# Table of minimum direct gap and electron affinity for films that contain chlorine

The table below lists 15 films that contain chlorine. For each crystal it gives the minimum direct gap and electron affinity. All values were calculated with PBE in GPAW. Keep in mind how the structures were prepared. They were relaxed earlier with PBEsol.

```
crystal           crystal structure                               film  minimum direct gap (eV)  electron affinity (eV)
Ge4Cl(111)                        –  13 Å, H-capped, Cl at the surface                     0.27                    5.60
Cd2AsCl(11-20)                 P3m1                              8.8 Å                     0.73                    4.41
Ca2SbCl(11-20)                 P3m1                              6.9 Å                     1.06                    2.80
Al2Ga2P3Cl3(100)                  –             10 Å, P at the surface                     1.55                    4.17
Cs2TiBr2Cl4(110)               Imm2                             18.0 Å                     1.79                    4.33
LiAgCl2(11-20)                 R-3m                              5.6 Å                     2.30                    3.04
PbCl2(010)                     Pnma                              6.7 Å                     2.76                    4.46
RbKCl2(11-20)                  R-3m                              9.0 Å                     4.13                    1.45
NaCl(110)                 rock salt                              4.0 Å                     4.50                    1.99
Na5Br2Cl3(001)                 C2/m                             12.8 Å                     4.50                    2.12
Na3YCl6(11-20)                  R-3                              7.0 Å                     4.60                    2.48
NaLiCl2(11-20)                 R-3m                             11.3 Å                     4.76                    1.68
KCl(001)                  rock salt                             12.5 Å                     4.96                    1.20
SrCl2(010)                     Pnnm                             10.0 Å                     5.13                    2.40
Li2BrCl(11-20)                 P3m1                             12.0 Å                     5.32                    1.86
```

Let us start with the electron affinity. Ge4Cl(111) has the largest electron affinity in the table, at 5.60 eV. KCl(001) has the smallest, at 1.20 eV. A pattern appears when we sort by minimum direct gap. As the minimum direct gap becomes larger, the electron affinity mostly becomes smaller. Some crystals may break the pattern. Take SrCl2(010) and RbKCl2(11-20) as a counterexample. Their minimum direct gap values are 5.13 eV and 4.13 eV. Their electron affinity values are 2.40 eV and 1.45 eV. So SrCl2(010) has the larger minimum direct gap, but its electron affinity is larger.